The table lists the longitudinal speed of sound, band gap, mean nearest-neighbour distance and Poisson's ratio of 8 crystals that contain indium, as calculated with LAK in VASP 6.6.1.

```
crystal            longitudinal speed of sound (km/s)  band gap (eV)  mean nearest-neighbour distance (Å)  Poisson's ratio
ScInN2 (P4/mmm)                                 7.380           1.26                                 2.30           0.2372
Sc3InN4 (Pm-3m)                                 8.588           1.08                                 2.29           0.2167
AlInAs2 (P-4m2)                                 4.972           1.35                                 2.55           0.2493
ScIn3N4 (Pm-3m)                                 6.537           0.79                                 2.33           0.2518
Al2InAsP2 (P3m1)                                6.176           1.45                                 2.45           0.2502
InP (wurtzite)                                  4.811           1.38                                 2.59           0.3096
InN (rock salt)                                 5.999           0.53                                 2.35           0.2554
InP (zinc blende)                               5.062           1.35                                 2.59           0.2723
```

Crystals with a larger mean nearest-neighbour distance tend to have a lower longitudinal speed of sound. One departure is seen for Al2InAsP2, whose mean nearest-neighbour distance of 2.45 Å is larger than the 2.35 Å of InN, while its longitudinal speed of sound of 6.176 km/s is higher than the 5.999 km/s of InN. Averaged over the 3 crystals that contain scandium, the longitudinal speed of sound is 7.502 km/s, compared with 5.404 km/s for the rest of the table.